Listed below are the volume per atom and density of 6 crystals with the wurtzite structure that contain selenium. The values were calculated with VASP 6.6.1 at the PBE level. The values of the mean atomic mass are derived from the composition alone and are not results of the calculations.

| crystal | volume per atom (Å³) | density (g/cm³) | mean atomic mass (u) |
|---|---|---|---|
| PtSe | 22.72 | 10.02 | 137.0 |
| CdSe | 29.95 | 5.30 | 95.7 |
| PbSe | 36.84 | 6.45 | 143.1 |
| BSe | 16.71 | 4.46 | 44.9 |
| SnSe | 34.78 | 4.72 | 98.8 |
| MgSe | 26.94 | 3.18 | 51.6 |

Among the crystals listed, PbSe exhibits the largest volume per atom, at 36.84 Å³, while BSe exhibits the smallest, at 16.71 Å³. A broad positive correlation between volume per atom and mean atomic mass is observed, with a larger volume per atom mostly going together with a higher mean atomic mass. One counterexample is found in CdSe, whose volume per atom is larger than that of PtSe (29.95 Å³ against 22.72 Å³) while its mean atomic mass is lower (95.7 u against 137.0 u).